# Data set: crystals of space group P-3m1 and their basal-plane product of resistivity and mean free path and c-axis phonon-limited resistivity at 300 K

This exercise uses calculated data for 12 crystals of space group P-3m1. The table gives basal-plane product of resistivity and mean free path and c-axis phonon-limited resistivity at 300 K, obtained with PBEsol in the unnamed plane-wave code.

| crystal | basal-plane product of resistivity and mean free path (×10⁻¹⁶ Ω m²) | c-axis phonon-limited resistivity at 300 K (μΩ cm) |
|---|---|---|
| Hf2PC | 12.664 | 96.23 |
| SrSi2Sn2 | 19.867 | 73.14 |
| CaGe2Sn2 | 19.110 | 62.80 |
| Hf2TaC2N | 10.105 | 23.23 |
| Zr2TaC2N | 9.920 | 22.04 |
| TaVC2 | 11.947 | 21.92 |
| NbAl2Ru3 | 14.769 | 19.48 |
| AlGa2Co2 | 7.789 | 19.14 |
| Ti2TaC2N | 8.193 | 16.29 |
| InAg2Au | 8.691 | 7.03 |
| Al3Ni2 | 11.738 | 6.56 |
| TaMo2 | 7.649 | 4.25 |

For Hf2PC the c-axis phonon-limited resistivity at 300 K is 96.23 μΩ cm, the highest value in the table. For TaMo2 it is 4.25 μΩ cm, the lowest value. Compare any two crystals in the table. In most cases, the one with the larger basal-plane product of resistivity and mean free path also has the higher c-axis phonon-limited resistivity at 300 K. An example against the trend is NbAl2Ru3 compared with Hf2TaC2N. With 14.769 ×10⁻¹⁶ Ω m² against 10.105 ×10⁻¹⁶ Ω m², NbAl2Ru3 has the larger basal-plane product of resistivity and mean free path. Its c-axis phonon-limited resistivity at 300 K, however, is lower: 19.48 μΩ cm against 23.23 μΩ cm. Look at Ti2TaC2N 16.29 μΩ cm, Zr2TaC2N 22.04 μΩ cm, Hf2TaC2N 23.23 μΩ cm. The crystals differ only in one element, which descends its group. The c-axis phonon-limited resistivity at 300 K increases throughout.

Not every crystal in this list may be possible to make. Calculations of this kind do not answer that question. Some exist only on paper.